**Calculated maximum zone-centre phonon frequency without LO shift, refractive index and mean nearest-neighbour distance of crystals that contain hafnium**

What follows is a set of 9 crystals that contain hafnium, with the maximum zone-centre phonon frequency without LO shift, refractive index and mean nearest-neighbour distance of each worked out by calculation with PBE in VASP 6.6.1.

| crystal | max. phonon at Γ, no LO shift (cm⁻¹) | long-wavelength refractive index | mean nearest-neighbour distance (Å) |
|---|---|---|---|
| MgHfN2 (I-42d) | 741 | 2.39 | 2.081 |
| Hf2SiPbO8 (I-4m2) | 896 | 2.22 | 1.893 |
| ZrHfO4 (P-42_1m) | 764 | 2.21 | 2.098 |
| HfGeO4 (P2_1/c) | 773 | 2.18 | 1.943 |
| CaHfO3 (cubic perovskite) | 612 | 2.10 | 2.220 |
| Ca2ZrHfO6 (R3m) | 832 | 2.07 | 2.096 |
| Y2HfTiO7 (Cm) | 831 | 1.96 | 1.955 |
| Mg2HfTiO6 (Pmm2) | 818 | 1.95 | 1.930 |
| HfSi3O8 (P3) | 1191 | 1.50 | 1.651 |

On the whole, crystals with a larger mean nearest-neighbour distance have a lower maximum zone-centre phonon frequency without LO shift, though the rule is not strict. The comparison of Ca2ZrHfO6 with HfGeO4 goes against the trend. With 2.096 Å to 1.943 Å, Ca2ZrHfO6 has the larger mean nearest-neighbour distance, but with 832 cm⁻¹ to 773 cm⁻¹, its maximum zone-centre phonon frequency without LO shift is the higher of the two. No crystal in the table has a mean nearest-neighbour distance above that of CaHfO3, which comes to 2.220 Å, and none falls below that of HfSi3O8, at 1.651 Å.